### Density, elastic constant C13, elastic constant C11 and transverse speed of sound for crystals that contain strontium

We calculated density, elastic constant C13, elastic constant C11 and transverse speed of sound for 7 crystals that contain strontium. The method was SevenNet-0. The program was SevenNet. The results are listed below.

```
crystal             density (g/cm³)  C13 (GPa)  C11 (GPa)  transverse speed of sound (km/s)
SrCaPd8Sn4 (I422)               8.4         95      124.2                               1.4
Sr3ZrOsO7 (I4mm)                6.2         91      214.2                               3.0
Sr2TiPbO6 (P4/mmm)              6.3         70      249.0                               3.5
BaSr2Hf3O9 (P-3m1)              7.6        109      288.7                               3.5
Sr2HfSnO6 (P4/m)                6.8         95      230.7                               3.5
Sr2TiNbO6 (P4/mmm)              5.3        100      302.4                               3.9
SrCaTi2O6 (P4/mmm)              4.4        101      310.2                               4.7
```

The density ranges from 4.4 g/cm³ for SrCaTi2O6 to 8.4 g/cm³ for SrCaPd8Sn4. A higher transverse speed of sound tends to go with a lower density. Compare BaSr2Hf3O9 with Sr3ZrOsO7. The transverse speed of sound of BaSr2Hf3O9, 3.5 km/s, is higher than the 3.0 km/s of Sr3ZrOsO7. The density of BaSr2Hf3O9, 7.6 g/cm³, is higher than the 6.2 g/cm³ of Sr3ZrOsO7. This goes against the tendency. For the 3 crystals that contain titanium, the density averages 5.3 g/cm³. For all others it averages 7.2 g/cm³. The data do not establish that all of these crystals can be made. A number of them have only been calculated.